## Calculated mean nearest-neighbour distance and density for crystals of three elements

Using the unnamed code with r2SCAN+rVV10+SOC, we computed the mean nearest-neighbour distance and density of 12 crystals of three elements. The table gives the values. We did not compute the mean atomic mass. It was obtained from the chemical formula.

```
crystal	mean atomic mass (u)	mean nearest-neighbour distance (Å)	density (g/cm³)
Hf4CN3 (I4/mmm)	96	2.253	13.6
TaAl5Pt2 (I4/mmm)	88	2.594	9.7
Ta2NbP3 (Amm2)	91	2.529	9.6
Ni5AuSn6 (R-3)	100	2.543	9.4
Zr4CN3 (I4/mmm)	52	2.289	7.1
V6BC3 (Amm2)	35	2.085	6.4
BaTiO3 (P4mm)	47	2.088	6.1
Ti4CN3 (I4/mmm)	31	2.104	5.3
MoSiC2 (P6_3mc)	37	1.926	5.3
SrTiO3 (P4mm)	37	2.095	5.1
ZnSnSe2 (P-6m2)	86	2.544	4.7
TiGeO3 (P4mm)	34	1.900	4.5
```

On the whole, the mean atomic mass tended to be higher where the mean nearest-neighbour distance was larger. Ti4CN3 and MoSiC2 went against the tendency. The mean nearest-neighbour distance was larger for Ti4CN3 (2.104 Å) than for MoSiC2 (1.926 Å), while the mean atomic mass of Ti4CN3 (31 u) was lower than that of MoSiC2 (37 u). The mean nearest-neighbour distance was largest for TaAl5Pt2 (2.594 Å) and smallest for TiGeO3 (1.900 Å). Along Ti4CN3 2.104 Å, Zr4CN3 2.289 Å, Hf4CN3 2.253 Å, with one element stepping down its group, the mean nearest-neighbour distance changed direction along the way.